**Computed density and mean nearest-neighbour distance of crystals that contain germanium**

For 11 crystals that contain germanium, the density and mean nearest-neighbour distance were obtained from SevenNet-0 calculations carried out in SevenNet 0.13.0, and the results are compiled below. The values of the mean atomic mass are derived from the composition alone and are not results of the calculations.

<table>
<tr><th>crystal</th><th>density (g/cm³)</th><th>mean nearest-neighbour distance (Å)</th><th>mean atomic mass (u)</th></tr>
<tr><td>Ni3PdSiGe3 (Pm)</td><td>7.830</td><td>2.38</td><td>66.1</td></tr>
<tr><td>Co2SiGe (P2_1)</td><td>7.784</td><td>2.34</td><td>54.6</td></tr>
<tr><td>GeO2 (fluorite)</td><td>6.233</td><td>2.08</td><td>34.9</td></tr>
<tr><td>NiRuGe (P4/nmm)</td><td>9.593</td><td>2.40</td><td>77.5</td></tr>
<tr><td>Zr2GeO6 (I4/mmm)</td><td>5.985</td><td>2.18</td><td>39.0</td></tr>
<tr><td>W2Mo2Si5Ge3 (Pm)</td><td>8.875</td><td>2.63</td><td>76.5</td></tr>
<tr><td>Zr2Fe3Ge (P6_3/mmc)</td><td>7.812</td><td>2.61</td><td>70.4</td></tr>
<tr><td>Si8Ge5C (R3m)</td><td>3.564</td><td>2.31</td><td>42.8</td></tr>
<tr><td>Co3NiSiGe (P3m1)</td><td>8.366</td><td>2.34</td><td>56.0</td></tr>
<tr><td>MnFe2Ge (R-3m)</td><td>8.567</td><td>2.47</td><td>59.8</td></tr>
<tr><td>GeO2 (P6_322)</td><td>3.195</td><td>1.75</td><td>34.9</td></tr>
</table>

As a general tendency, crystals whose density is higher also have a higher mean atomic mass. This tendency is not followed by GeO2 (fluorite) and Si8Ge5C. Although the density of GeO2 (fluorite) is higher (6.233 g/cm³ against 3.564 g/cm³), its mean atomic mass of 34.9 u is lower than the 42.8 u of Si8Ge5C. More room per atom (19.96 Å³ against 9.29 Å³) explains why Si8Ge5C is less dense than GeO2 (fluorite), in spite of the heavier atoms of Si8Ge5C. When the crystals are divided according to whether they contain oxygen, mean densities of 5.138 g/cm³ (for the 3 that do) and 7.799 g/cm³ (for the others) are obtained. The upper end of the density range is occupied by NiRuGe (9.593 g/cm³) and the lower end by GeO2 (P6_322) (3.195 g/cm³). Whether all of these crystals can be synthesised is not established by calculations of this kind, and some are known only in theory.